For 9 crystals that contain lithium, the band gaps were calculated with r2SCAN, using VASP 6.6.1, and the results are collected in the following table. Before the values were computed, the structures were relaxed with PBEsol. Unlike the other columns, the mean atomic mass is obtained from the formula alone and was not calculated.

```
crystal            mean atomic mass (u)  band gap (eV)
Li2Sn5 (P4/mbm)                   86.78          0.000
Li3IrN (Pm-3m)                    45.41          0.000
NaLiTi4O8 (F-43m)                 24.96          0.000
Li4CuF5 (I4/mmm)                  18.63          0.000
LiCuS2 (Pnnm)                     33.65          0.544
LiFePO4 (Fdd2)                    22.54          0.920
Li2ScRhO4 (P-3m1)                 28.22          1.404
KLiTa2O6 (Pmm2)                   50.39          2.624
Li2O (Pn-3m)                       9.96          3.300
```

The band gap and the mean atomic mass appear to vary independently of each other in this set.